## Results for crystals with the cubic Laves structure: lattice parameter a and density

Runs in VASP with PBE gave the lattice parameter a and density of the 8 crystals with the cubic Laves structure listed in the table. The column for mean atomic mass came from the chemical formula alone, not from any calculation.

<table>
<tr><th>crystal</th><th>a (Å)</th><th>mean atomic mass (u)</th><th>density (g/cm³)</th></tr>
<tr><td>MoH2</td><td>5.77</td><td>32.66</td><td>6.8</td></tr>
<tr><td>V2H</td><td>6.81</td><td>34.30</td><td>4.3</td></tr>
<tr><td>Ti2Al</td><td>7.43</td><td>40.91</td><td>4.0</td></tr>
<tr><td>Ti2Cl</td><td>7.77</td><td>43.73</td><td>3.7</td></tr>
<tr><td>RbSn2</td><td>9.33</td><td>107.63</td><td>5.3</td></tr>
<tr><td>TaRu2</td><td>7.20</td><td>127.70</td><td>13.6</td></tr>
<tr><td>TlRh2</td><td>7.52</td><td>136.73</td><td>12.8</td></tr>
<tr><td>ZrTa2</td><td>7.88</td><td>151.04</td><td>12.3</td></tr>
</table>

At the top of the range for lattice parameter a stood RbSn2 with 9.33 Å, and at the bottom stood MoH2 with 5.77 Å. Crystals with a larger lattice parameter a mostly had a higher mean atomic mass as well. Against this tendency, the mean atomic mass of Ti2Cl (43.73 u) was lower than that of TaRu2 (127.70 u), even though Ti2Cl had the larger lattice parameter a (7.77 Å against 7.20 Å).